For 6 crystals of space group P6_3/mcm, we calculated the lattice parameter c and mean nearest-neighbour distance with PBE, using SIESTA. The results are collected in the table below.

```
crystal,c (Å),mean nearest-neighbour distance (Å)
Mn5Si3,4.5800,2.310
Ti5Si3,5.1441,2.574
Ta5Si3,5.2760,2.613
Nb5Si3,5.2813,2.619
Hf5Si3,5.5154,2.721
La5Pb3,7.1086,3.351
```

At the top of the range in mean nearest-neighbour distance sits La5Pb3 with 3.351 Å, and at the bottom Mn5Si3 with 2.310 Å. Here the lattice parameter c follows the order of the mean nearest-neighbour distance without a single exception.